This table collects 12 crystals of the WC type. Their lattice parameter c and density were calculated with Quantum ESPRESSO at the PBEsol level. Mean atomic masses are taken from the formulas and are not part of the calculated output.

```
crystal  mean atomic mass (u)  c (Å)  density (g/cm³)
PbSb                      164  5.808              9.7
MnRu                       78  4.523             10.8
PtIr                      194  4.490             22.0
CoIr                      126  4.128             16.7
CoOs                      125  4.054             17.0
CoRu                       80  4.031             11.2
NbAs                       84  3.464              8.1
NbP                        62  3.321              6.6
NbS                        62  3.284              6.9
HfC                        95  2.897             12.2
NbN                        53  2.856              8.3
GaN                        42  2.657              7.0
```

- Looking at mean atomic mass and lattice parameter c side by side, most crystals with a higher mean atomic mass also show a larger lattice parameter c.
- The trend does not hold for CoOs and MnRu. CoOs has a higher mean atomic mass than MnRu (125 u and 78 u). Its lattice parameter c of 4.054 Å is still smaller than the 4.523 Å of MnRu.
- The lattice parameter c increases step by step through NbN 2.856 Å, NbP 3.321 Å, NbAs 3.464 Å, a series in which only one element changes, down a single group.
- The largest lattice parameter c in this set belongs to PbSb (5.808 Å). The smallest belongs to GaN (2.657 Å).
- Averaged over the 4 crystals that contain niobium, the lattice parameter c is 3.231 Å. For the remaining crystals it is 4.074 Å.